Worked example: minimum direct gap, mean nearest-neighbour distance, effective electron mass and Grüneisen parameter of crystals of three elements

Here are 6 crystals of three elements together with their minimum direct gap, mean nearest-neighbour distance, effective electron mass and Grüneisen parameter. These values are calculated, not measured: the method is PBEsol, and the program is VASP.

```
crystal  structure  minimum direct gap (eV)  mean nearest-neighbour distance (Å)  electron mass (mₑ)  Grüneisen parameter at 300 K
Ba2RuH6      Fm-3m                      2.1                                1.965               1.139                          1.33
Mg3ZnO4         Cm                      2.3                                2.009               0.309                          0.64
KSbO3          R-3                      3.0                                2.125               0.440                          1.08
Cd3HgS4      P-4m2                      0.6                                2.529               0.072                          0.41
LiAlTe2      I-42d                      2.2                                2.653               0.381                          0.62
AlAgTe2      I-42d                      1.1                                2.662               0.102                          0.63
```

The Grüneisen parameter ranges from 0.41 for Cd3HgS4 up to 1.33 for Ba2RuH6. In most rows, the effective electron mass is larger when the Grüneisen parameter is larger. This is a tendency rather than a strict rule. An exception appears with Mg3ZnO4 and LiAlTe2. Although Mg3ZnO4 has the larger Grüneisen parameter (0.64 against 0.62), its effective electron mass of 0.309 mₑ is smaller than the 0.381 mₑ of LiAlTe2.